For 8 crystals of space group I4/mcm, the band gap, density and volume per atom were calculated with PBEsol using SIESTA 5.4.2. The results are tabulated below.

| crystal | band gap (eV) | density (g/cm³) | volume per atom (Å³) |
|---|---|---|---|
| ScGaO3 | 2.5 | 5.2 | 10.3 |
| MgMnO3 | 0.4 | 4.5 | 9.4 |
| Ta2B | 0.0 | 15.5 | 13.3 |
| ScAlO3 | 2.7 | 4.3 | 9.4 |
| SrMoO3 | 0.0 | 6.2 | 12.4 |
| CaMoO3 | 0.0 | 5.2 | 11.8 |
| In2Cu | 0.0 | 8.4 | 19.4 |
| ScInO3 | 1.5 | 5.4 | 12.7 |

A higher density tended to go with a smaller band gap in this table. One case ran the other way: ScGaO3, with the higher density (5.2 g/cm³ against 4.5 g/cm³ for MgMnO3), had a band gap of 2.5 eV, larger than the 0.4 eV of MgMnO3.

With one element replaced by the next one down its group, the band gap went down each time (ScAlO3 2.7 eV, ScGaO3 2.5 eV, ScInO3 1.5 eV). The 3 crystals that contain scandium had a mean band gap of 2.2 eV. The others had a mean of 0.1 eV.

Measured band gaps are usually larger than those from PBEsol.